For 11 crystals of the CsCl type, the density and lattice parameter a were calculated with RPBE using the unnamed code. The results are collected in the following table. The mean atomic mass is obtained from the formula of each compound and is therefore not an outcome of the calculations.

| crystal | density (g/cm³) | mean atomic mass (u) | a (Å) |
|---|---|---|---|
| HfCo | 12.0 | 118.71 | 3.20 |
| LiAg | 5.6 | 57.41 | 3.24 |
| YRh | 7.7 | 95.91 | 3.47 |
| BeNi | 6.2 | 33.85 | 2.63 |
| YHg | 9.0 | 144.75 | 3.77 |
| LiF | 2.4 | 12.97 | 2.61 |
| AlNi | 5.7 | 42.84 | 2.92 |
| LiHg | 8.6 | 103.77 | 3.42 |
| TiNi | 6.3 | 53.28 | 3.04 |
| ScAl | 3.0 | 35.97 | 3.41 |
| TiCo | 6.5 | 53.40 | 3.01 |

Crystals with a higher mean atomic mass tend to have a larger lattice parameter a as well, although the relation is not strict. Against this tendency, TiCo has a higher mean atomic mass than ScAl (53.40 u and 35.97 u) but a smaller lattice parameter a (3.01 Å and 3.41 Å). HfCo and YRh also depart from the tendency. The mean atomic mass of HfCo is higher (118.71 u compared with 95.91 u), but its lattice parameter a is smaller, at 3.20 Å against 3.47 Å for YRh. Of all crystals listed, YHg shows the largest lattice parameter a (3.77 Å). At the other end of the range stands LiF, with 2.61 Å.

It is usual for RPBE to give slightly larger volumes than measurement, and therefore slightly lower densities.